Comparing films with (11-20) faces that contain selenium by surface energy and mean nearest-neighbour distance

The table brings together 9 films with (11-20) faces that contain selenium and their surface energy and mean nearest-neighbour distance, every figure the result of a calculation with PET-MAD-S 1.6, run in UPET.

```json
[
  {"crystal": "Pb2TeSe(11-20)", "crystal structure": "R-3m", "film": "8.9 Å", "surface energy (J/m²)": 0.3, "mean nearest-neighbour distance (Å)": 2.913},
  {"crystal": "SnPb2Se3(11-20)", "crystal structure": "P-3m1", "film": "4.3 Å", "surface energy (J/m²)": 0.2, "mean nearest-neighbour distance (Å)": 2.780},
  {"crystal": "CdHg2Se3(11-20)", "crystal structure": "P3m1", "film": "6.5 Å", "surface energy (J/m²)": 0.3, "mean nearest-neighbour distance (Å)": 2.616},
  {"crystal": "ZnCdHgSe3(11-20)", "crystal structure": "P3m1", "film": "4.2 Å", "surface energy (J/m²)": 0.3, "mean nearest-neighbour distance (Å)": 2.480},
  {"crystal": "Cd3SeS2(11-20)", "crystal structure": "P3m1", "film": "4.3 Å", "surface energy (J/m²)": 0.3, "mean nearest-neighbour distance (Å)": 2.480},
  {"crystal": "LuYSe2F2(11-20)", "crystal structure": "R-3m", "film": "6.1 Å", "surface energy (J/m²)": 0.9, "mean nearest-neighbour distance (Å)": 2.447},
  {"crystal": "InCuSeS(11-20)", "crystal structure": "R3m", "film": "8.0 Å", "surface energy (J/m²)": 0.4, "mean nearest-neighbour distance (Å)": 2.353},
  {"crystal": "Zn5Se2S3(11-20)", "crystal structure": "R3m", "film": "5.7 Å", "surface energy (J/m²)": 0.5, "mean nearest-neighbour distance (Å)": 2.308},
  {"crystal": "Zn3BeSeS3(11-20)", "crystal structure": "R3m", "film": "5.6 Å", "surface energy (J/m²)": 0.5, "mean nearest-neighbour distance (Å)": 2.207}
]
```

As a loose trend, the surface energy is lower in those crystals whose mean nearest-neighbour distance is larger. One pair that breaks the pattern is LuYSe2F2(11-20) and Zn5Se2S3(11-20). Although LuYSe2F2(11-20) has a larger mean nearest-neighbour distance (2.447 Å, compared with 2.308 Å for Zn5Se2S3(11-20)), its surface energy is higher (0.9 J/m², compared with 0.5 J/m²). No crystal in the table has a mean nearest-neighbour distance above that of Pb2TeSe(11-20), which comes to 2.913 Å, and none falls below that of Zn3BeSeS3(11-20), at 2.207 Å.